Density and volume per atom across a set of crystals of three elements

CP2K was used with PBEsol to calculate density and volume per atom. The calculations cover 16 crystals of three elements. The table below gives the results. The mean atomic mass is fixed by the composition. The calculations play no part in it.

```
crystal,structure,density (g/cm³),mean atomic mass (u),volume per atom (Å³)
ReMoO6,P42_12,6.0,47.27,13.2
Ca6SnO8,Fm-3m,3.8,32.48,14.4
ZnCu2Pd,Heusler,9.6,74.72,12.9
Co2RuSi6,P-3m1,5.4,43.05,13.3
RbAuTe,P6_3/mmc,6.8,136.68,33.6
Ni4PtGe,P-6m2,11.6,83.75,12.0
HfTiB2,Pmc2_1,8.9,61.99,11.6
NiPdGe2,P2_1/m,8.6,77.59,14.9
In3BN4,P3m1,6.4,51.41,13.4
LiCoSe2,R-3m,5.6,55.95,16.6
LiCo2Ge,Heusler,7.6,49.36,10.7
HfTiSe4,Pc,6.8,90.37,22.1
AgAu2Pt3,C2,18.9,181.17,15.9
AlBN2,R3m,3.3,16.45,8.3
ZnCdTe2,P3m1,5.6,108.25,31.8
LaCuSe2,R-3m,4.5,90.10,33.2
```

In this table, a higher mean atomic mass tends to go with a larger volume per atom. The tendency has exceptions. Compare HfTiB2 with Ca6SnO8. The mean atomic mass is 61.99 u for HfTiB2 and 32.48 u for Ca6SnO8, so it is higher for HfTiB2. The volume per atom is 11.6 Å³ for HfTiB2 and 14.4 Å³ for Ca6SnO8, which is smaller for HfTiB2.

The comparison of Ni4PtGe with In3BN4 gives another exception. Ni4PtGe reaches the higher mean atomic mass of the two, with 83.75 u for Ni4PtGe and 51.41 u for In3BN4. For volume per atom, the value of Ni4PtGe is smaller, with 12.0 Å³ for Ni4PtGe and 13.4 Å³ for In3BN4. The volume per atom is largest for RbAuTe (33.6 Å³) and smallest for AlBN2 (8.3 Å³).